Computed Debye temperature and bulk modulus of crystals that contain nickel

For 12 crystals that contain nickel, I calculated the Debye temperature and bulk modulus with HSE06 in the unnamed code, and the results are in the table below.

| crystal | elastic Debye temperature (K) | bulk modulus (GPa) |
|---|---|---|
| NiB (Cmcm) | 685.39 | 281 |
| NbAl5Ni2 (I4/mmm) | 594.33 | 146 |
| Al3Ni2Ru (P4/mmm) | 579.05 | 186 |
| NbNi2Rh (P4/mmm) | 490.13 | 247 |
| Ni2Mo (Immm) | 483.72 | 260 |
| Al8CoNi3 (Pm-3m) | 464.23 | 122 |
| Zr3Al3NiCu2 (P-62m) | 462.99 | 133 |
| Ni4W (I4/m) | 429.86 | 257 |
| Sr2NiCuP2 (P-6m2) | 358.04 | 75 |
| InNiSn (I4/mmm) | 289.40 | 90 |
| Sr2NiCuSb2 (P-6m2) | 249.33 | 55 |
| NiAu2Sn (P4/mmm) | 150.23 | 137 |

The highest Debye temperature belongs to NiB (685.39 K), while NiAu2Sn has the lowest (150.23 K). Where the Debye temperature is higher, the bulk modulus tends to be higher too. Compare NbAl5Ni2 with Ni2Mo. The Debye temperature of NbAl5Ni2 is higher (594.33 K against 483.72 K), and still its bulk modulus of 146 GPa is lower than that of Ni2Mo, which is 260 GPa. On average, the Debye temperature is 525.15 K for the 4 crystals that contain aluminium and 392.01 K for the others.

Whether all of these crystals can be made is not something these calculations tell us. Some are known only on paper.